Calculated Young's modulus, density and bulk modulus for crystals of space group Cm

For 17 crystals of space group Cm I computed the Young's modulus, density and bulk modulus with SevenNet-0+D3(BJ) in SevenNet 0.13.0, and the results are collected in the table below. The mean atomic mass given in the table is derived from the formula alone.

<table>
<tr><th>crystal</th><th>Young's modulus (GPa)</th><th>mean atomic mass (u)</th><th>density (g/cm³)</th><th>bulk modulus (GPa)</th></tr>
<tr><td>Al2GaTl3TeSe5</td><td>26.1</td><td>104.94</td><td>6.13</td><td>24</td></tr>
<tr><td>AlGa2Tl3TeSe5</td><td>29.4</td><td>108.50</td><td>6.35</td><td>30</td></tr>
<tr><td>Sn3Se4S2</td><td>38.6</td><td>81.79</td><td>5.68</td><td>37</td></tr>
<tr><td>Sc2Sb2Te3Se3</td><td>38.8</td><td>95.31</td><td>5.76</td><td>39</td></tr>
<tr><td>Ga4GeSb2Te</td><td>33.4</td><td>90.33</td><td>5.40</td><td>40</td></tr>
<tr><td>Bi2TeSe2</td><td>32.9</td><td>140.70</td><td>7.74</td><td>41</td></tr>
<tr><td>Bi2Sb4Te7Se2</td><td>34.3</td><td>130.41</td><td>7.01</td><td>43</td></tr>
<tr><td>Bi3SbTe4Se2</td><td>36.1</td><td>141.70</td><td>7.54</td><td>44</td></tr>
<tr><td>Al2Ga2Sb3As</td><td>47.7</td><td>79.20</td><td>4.82</td><td>53</td></tr>
<tr><td>AlGaSbAs</td><td>53.4</td><td>73.35</td><td>4.76</td><td>57</td></tr>
<tr><td>CdH2O2</td><td>56.3</td><td>29.28</td><td>4.84</td><td>60</td></tr>
<tr><td>AlGa4InAs6</td><td>66.0</td><td>72.52</td><td>5.08</td><td>63</td></tr>
<tr><td>AlGaS3</td><td>80.8</td><td>38.58</td><td>3.41</td><td>76</td></tr>
<tr><td>AlIn2AsN2</td><td>64.3</td><td>59.93</td><td>5.66</td><td>85</td></tr>
<tr><td>AlIn2PN2</td><td>77.0</td><td>52.60</td><td>5.16</td><td>95</td></tr>
<tr><td>AlInO3</td><td>139.3</td><td>37.96</td><td>5.60</td><td>103</td></tr>
<tr><td>Y3Al2In3N8</td><td>173.3</td><td>48.57</td><td>6.54</td><td>166</td></tr>
</table>

On the whole, a higher Young's modulus goes along with a higher bulk modulus in this set. The trend breaks for Sn3Se4S2 relative to Bi2TeSe2, where a higher Young's modulus (38.6 GPa rather than 32.9 GPa) comes with a bulk modulus that is lower, namely 37 GPa rather than 41 GPa. Y3Al2In3N8 has the highest bulk modulus in the table at 166 GPa, while Al2GaTl3TeSe5 has the lowest at 24 GPa. Taking only the 3 crystals that contain nitrogen, the average bulk modulus is 115 GPa, compared with 51 GPa for those that do not.